Below are the maximum gap near the Fermi level and maximum atomic spin moment of 10 point defects in crystals that contain germanium, as calculated using SCAN in VASP 6.6.1. All structures were first relaxed at the r2SCAN level.

```
crystal     crystal structure                                      defect  max. gap near the Fermi level (eV)  max. spin moment of an atom (μB)
GeSnO4                     Pc                  Al-doped, cell of 24 atoms                                2.31                              0.46
Zr2SiGeO8                 I-4  Zr vacancy (site 2 of 2), cell of 23 atoms                                2.73                              0.65
Zr3GeO8                 I-42m  Zr vacancy (4-fold site), cell of 23 atoms                                3.02                              0.70
YTaGe2O8                I-4m2  Ge vacancy (site 2 of 2), cell of 35 atoms                                2.23                              0.69
ZrGeO4                 I4_1/a                  Ta-doped, cell of 24 atoms                                3.49                              0.73
Si2GeO6                    C2                                      25% Ga                                4.71                              0.22
SiGeN2O                  P2_1                                    16.7% As                                1.99                              0.39
Si5GeN8                    Cc  Si vacancy (site 3 of 5), cell of 27 atoms                                3.05                              0.43
Si2Ge3SnN8                 Pm                                     6.25% C                                1.23                              0.40
SiGe3O8                  Cmmm                   N-doped, cell of 24 atoms                                1.77                              0.63
```

For this set of crystals, knowing the maximum gap near the Fermi level gives little guide to the maximum atomic spin moment. At the top of the range for maximum gap near the Fermi level is Si2GeO6 with 25% Ga, with 4.71 eV. At the bottom is Si2Ge3SnN8 with 6.25% C, with 1.23 eV.